Calculated volume per atom and density of states near the Fermi level for crystals of space group Pmm2

VASP was used with r2SCAN to calculate volume per atom and density of states near the Fermi level. The calculations cover 15 crystals of space group Pmm2. The table below gives the results.

```
crystal	volume per atom (Å³)	DOS within 0.2 eV of the Fermi level (states/eV per atom)
MgCoPI	25.8	0.27
In3Cu2Au2Sn	19.6	0.31
Ag5PdSn2	18.3	0.28
AlInAsN	18.2	0.22
GaAg6Sb	18.2	0.27
ZrTaSiGe	17.4	0.37
Zr2TiWSi4	16.6	0.40
ZrHfTi2Si4	16.4	0.41
HfTi2TaSi4	15.8	0.47
Zr2TiNbSi2C2	15.4	0.47
TiWSi2	14.6	0.37
TiTaAl3Co3	13.4	0.83
MnCoNiPd	12.9	0.50
ZrWC2	11.9	0.70
TaWMo2N4	10.3	0.45
```

Sorting by density of states near the Fermi level gives a rough picture of the volume per atom. Crystals with a higher density of states near the Fermi level mostly have a smaller volume per atom. TiTaAl3Co3 and TaWMo2N4 are an example of an exception. Although the density of states near the Fermi level of TiTaAl3Co3 is higher, at 0.83 states/eV per atom against 0.45 states/eV per atom, its volume per atom is larger, at 13.4 Å³ against 10.3 Å³.